## Debye temperature, minimum direct gap and volume per atom across a set of crystals that contain aluminium

Each row of the table is one of 19 crystals that contain aluminium, and the columns give the Debye temperature, minimum direct gap and volume per atom. These values were obtained by calculation with PBE in the unnamed plane-wave code.

\begin{tabular}{lrrrr}
\hline
crystal & structure & elastic Debye temperature (K) & minimum direct gap (eV) & volume per atom (Å³) \\
\hline
Al2AsP & P3m1 & 440.8 & 1.868 & 22.142 \\
Al4AsP3 & Amm2 & 489.9 & 1.480 & 21.503 \\
Y2ScAlN4 & P-42m & 407.7 & 0.899 & 15.277 \\
AlGaIn4N6 & Cm & 450.2 & 0.363 & 14.267 \\
ScAlBi2O6 & P-6m2 & 356.8 & 1.635 & 14.087 \\
Sc2AlN3 & R3 & 593.8 & 2.342 & 12.586 \\
Y2ScAlO6 & R3 & 562.8 & 4.482 & 12.380 \\
AlGa4InN6 & Cm & 584.1 & 1.531 & 12.201 \\
ZnAlTlO4 & R3m & 388.8 & 0.903 & 12.197 \\
AlInCu2O4 & P-3m1 & 418.5 & 1.218 & 12.191 \\
ScAlGa2N4 & P-42m & 585.3 & 2.737 & 12.171 \\
AlGaIn2O6 & P-6m2 & 533.6 & 1.944 & 11.610 \\
AlGa5N6 & Cm & 643.1 & 2.036 & 11.570 \\
AlBiO3 & cubic perovskite & 542.9 & 1.970 & 10.921 \\
AlInO3 & R32 & 570.8 & 2.609 & 10.899 \\
AlSbO3 & cubic perovskite & 642.6 & 1.169 & 10.624 \\
HfAl2SnO6 & P4/mmm & 610.0 & 2.251 & 10.312 \\
Al3BiO6 & R3 & 569.0 & 2.823 & 10.305 \\
ScAl3O6 & R3 & 846.6 & 5.205 & 9.473 \\
\hline
\end{tabular}

Scanning the Debye temperature column, you will find the largest value for ScAl3O6, at 846.6 K, and the smallest for ScAlBi2O6, at 356.8 K. There is a tendency here, though not a strict law. A higher Debye temperature generally goes with a smaller volume per atom.

Not every pair follows this rule. Sc2AlN3 has a higher Debye temperature than AlGaIn2O6 (593.8 K against 533.6 K), yet its volume per atom is larger: 12.586 Å³ against 11.610 Å³. We can also point to Al4AsP3 and ZnAlTlO4 as an exception. The values of Debye temperature are 489.9 K and 388.8 K, so Al4AsP3 has the higher Debye temperature. Its volume per atom, though, is larger than that of ZnAlTlO4, with 21.503 Å³ against 12.197 Å³. It is worth remembering that not all of these crystals may be possible to make. Calculations like these cannot tell us that, and some exist only on paper.